Calculations with r2SCAN, carried out in the unnamed code, gave the density, band gap and volume per atom of 6 crystals that contain selenium shown in the table.

```
crystal    structure  density (g/cm³)  band gap (eV)  volume per atom (Å³)
CaSe        P6_3/mmc              3.1            2.9                  31.9
SnSe2         rutile              5.5            0.0                  27.8
SnSe       NiAs type              5.9            0.0                  27.7
InSe2    cubic Laves              6.0            0.0                  25.2
BiSe3     Cu3Au type              8.0            0.0                  23.3
MgSe       rock salt              4.2            2.5                  20.5
```

The density was highest for BiSe3 (8.0 g/cm³) and lowest for CaSe (3.1 g/cm³). A tendency was seen for the density to be lower in crystals with a larger band gap.